Entries: 11 crystals that contain tin. For each, elastic constant C33 and transverse speed of sound as calculated with PET-OMat-S (UPET).

```
crystal             C33 (GPa)  transverse speed of sound (km/s)
AgSn3 (I4/mmm)             59                               0.8
SnO2 (R32)                 80                               1.7
Hf3Nb3SnSb (R3)           172                               1.9
VSnPbC (P3m1)             123                               1.9
NaLaSn2S6 (P4/mmm)         99                               2.1
VSn3S8 (R-3m)              86                               2.4
HfTi5Sn4 (P4/m)           144                               2.7
Mg4SnSe3S2 (R-3m)         108                               3.0
Si3Sn2C (P3m1)            160                               3.1
HfNi2SnO6 (R3)            219                               3.2
Si5SnC6 (P3m1)            477                               6.2
```

Crystals with a higher transverse speed of sound mostly have a higher elastic constant C33 as well. Counterexample: transverse speed of sound of Mg4SnSe3S2 is higher than that of Hf3Nb3SnSb (3.0 km/s, 1.9 km/s), yet the elastic constant C33 of Mg4SnSe3S2 is lower (108 GPa, 172 GPa). The highest transverse speed of sound belongs to Si5SnC6 (6.2 km/s) and the lowest to AgSn3 (0.8 km/s). 3 crystals contain carbon. Their mean transverse speed of sound is 3.7 km/s, against 2.2 km/s for the rest.